This memo covers 9 crystals of two elements. Their density and mean nearest-neighbour distance were calculated with SevenNet using SevenNet-l3i5, and the results are tabulated below.

| crystal | structure | density (g/cm³) | mean nearest-neighbour distance (Å) |
|---|---|---|---|
| VPt2 | Immm | 16.54 | 2.71 |
| Co5Cu3 | P-6m2 | 8.96 | 2.48 |
| IrMo | WC type | 15.87 | 2.75 |
| Ni3Pd2 | C2/m | 10.07 | 2.52 |
| MnSi2 | fluorite | 4.41 | 2.39 |
| FeW | CsCl type | 15.22 | 2.57 |
| SbAs | C2/m | 5.90 | 2.68 |
| GeO2 | P4_32_12 | 3.66 | 1.76 |
| FeCu | P4/mmm | 8.32 | 2.48 |

VPt2 shows the highest density in the table, at 16.54 g/cm³, whilst GeO2 shows the lowest, at 3.66 g/cm³. Crystals whose density is higher mostly show a larger mean nearest-neighbour distance as well. Compare Co5Cu3 with SbAs: density 8.96 g/cm³ against 5.90 g/cm³, mean nearest-neighbour distance 2.48 Å against 2.68 Å. Here the higher density comes with a smaller mean nearest-neighbour distance, contrary to the tendency.